## Table of minimum direct gaps for crystals of two elements

This entry collects the minimum direct gaps of 12 crystals of two elements. The values are results of PBE0@PBE calculations performed with GPAW. All structures used here were first relaxed with PBEsol. The values of mean atomic mass are taken from the formula of each crystal and were not calculated.

```
crystal               minimum direct gap (eV)  mean atomic mass (u)
RuTe2 (Pnnm)                             2.34                118.76
BiS2 (C2/m)                              2.42                 91.03
InS (Pnnm)                               2.87                 73.44
Cs2Te (Pnma)                             3.37                131.14
Na2Te (antifluorite)                     3.51                 57.86
MgTe (wurtzite)                          3.97                 75.95
GeS2 (I-42d)                             4.39                 45.58
SiC3 (R3m)                               4.85                 16.03
Nb2O5 (Pmmn)                             5.50                 37.97
NaBr (rock salt)                         6.11                 51.45
HfO2 (P4_2/nmc)                          7.33                 70.16
AlN (rock salt)                          7.77                 20.49
```

Taken as a whole, the table shows a smaller minimum direct gap for crystals whose mean atomic mass is higher. Compare HfO2 and GeS2: the mean atomic mass is higher for HfO2 (70.16 u against 45.58 u), whereas the minimum direct gap of HfO2 is larger (7.33 eV against 4.39 eV). This does not follow the tendency. Averaged over the 4 crystals that contain tellurium, the minimum direct gap amounts to 3.30 eV. For the others, the average is 5.16 eV. The minimum direct gap ranges from 2.34 eV for RuTe2 to 7.77 eV for AlN.